The effective electron mass and minimum direct gap given here for 6 crystals that contain vanadium were obtained by calculation, using PBE+U as implemented in SIESTA. The geometries were not relaxed with the method used for the values here, but with PBEsol. Unlike the other columns, the mean atomic mass was not calculated but taken from the formula of each crystal.

\begin{tabular}{lrrr}
\hline
crystal & electron mass (mₑ) & minimum direct gap (eV) & mean atomic mass (u) \\
\hline
LuVO4 (I4\_1/a) & 2.43 & 2.9 & 48.32 \\
TaVO4 (Cmc2\_1) & 1.28 & 2.7 & 49.31 \\
V2Zn2O7 (C2/m) & 1.37 & 2.4 & 31.33 \\
VInO4 (I4\_1/a) & 1.11 & 2.0 & 38.29 \\
Li2TaVO6 (R-3) & 0.65 & 1.8 & 34.18 \\
Ta3VO10 (P4mm) & 0.39 & 0.3 & 53.84 \\
\hline
\end{tabular}

The effective electron mass ranges from 0.39 mₑ for Ta3VO10 to 2.43 mₑ for LuVO4. Crystals with a larger minimum direct gap mostly have a larger effective electron mass as well, though not in every case. TaVO4 and V2Zn2O7 go against this tendency. The minimum direct gap of TaVO4 (2.7 eV) is larger than that of V2Zn2O7 (2.4 eV), yet its effective electron mass (1.28 mₑ) is smaller than the effective electron mass of V2Zn2O7 (1.37 mₑ). The 3 crystals that contain tantalum have a mean effective electron mass of 0.77 mₑ, and the others one of 1.64 mₑ.